The density and volume per atom of crystals that contain silicon

The table lists the density and volume per atom of 9 crystals that contain silicon, calculated with PBE in VASP 6.6.1. Note on the mass column: these values follow from the formulas and are not calculated results.

| crystal | structure | mean atomic mass (u) | density (g/cm³) | volume per atom (Å³) |
|---|---|---|---|---|
| Ca2SiC6 | P6/mmm | 20.0 | 1.8 | 18.5 |
| Mg3Si | P-6m2 | 25.2 | 2.0 | 20.5 |
| Si3As | ReO3 type | 39.8 | 2.3 | 29.0 |
| SiB2 | C2/m | 16.6 | 2.8 | 9.9 |
| MnSi4 | P6/mmm | 33.5 | 3.7 | 14.8 |
| Sr2Si4Bi | P4/mmm | 70.9 | 4.3 | 27.7 |
| Si2Sn | F-43m | 58.3 | 4.4 | 21.9 |
| TiMoSi6 | Amm2 | 39.0 | 4.4 | 14.7 |
| SiBi2Te5 | R-3m | 135.5 | 7.4 | 30.5 |

As a tendency, a larger volume per atom goes with a higher mean atomic mass. A few crystals may depart from it. An exception can be seen in Ca2SiC6 and TiMoSi6. With a volume per atom of 18.5 Å³ against 14.7 Å³, Ca2SiC6 has the larger volume per atom, and still its mean atomic mass is lower: 20.0 u against 39.0 u for TiMoSi6. The largest volume per atom belongs to SiBi2Te5, at 30.5 Å³. The smallest volume per atom belongs to SiB2, at 9.9 Å³.